The table below lists the change in volume per atom and maximum atomic spin moment of 14 point defects in crystals that contain cobalt, as calculated with PBE in VASP 6.6.1.

```
crystal,crystal structure,defect,change in volume (%),max. spin moment of an atom (μB)
CoNiO2,R-3m,"Fe-doped, cell of 28 atoms",0.582,3.672
Fe7Co4Ni3,P4/mmm,14.3% Mn,1.307,3.308
CoRu2Sn,Heusler,"Mn-doped, cell of 32 atoms",-0.043,3.201
Fe5CoRh4,P4/m,20% Pt,2.624,3.043
Mn2Co3Ni3,P-4m2,16.7% Zn,1.996,3.034
Fe2CoPt,Pmm2,"Ni-doped, cell of 24 atoms",-1.537,2.844
FeCoNi,I4mm,"Al-doped, cell of 27 atoms",0.095,2.596
YCo5,P6/mmm,10% Fe,0.831,2.548
Co3Cu3Pt2,P-4m2,25% Ir,-0.452,1.863
Ti4Al7Co,Pmmm,7.14% Zn,-0.400,0.973
FeCo3S8,R-3,"P-doped, cell of 24 atoms",-0.772,0.829
Al5CoAg2,P-3m1,"Ge-doped, cell of 32 atoms",0.518,0.670
NbCo3,P4/mmm,"16.7% Pt, −2% biaxial strain in the (001) plane",3.540,0.622
ScCoSn,Fmmm,12.5% Ni,0.129,0.129
```

Knowing the maximum atomic spin moment of a crystal in this table does not allow a reliable estimate of its change in volume per atom.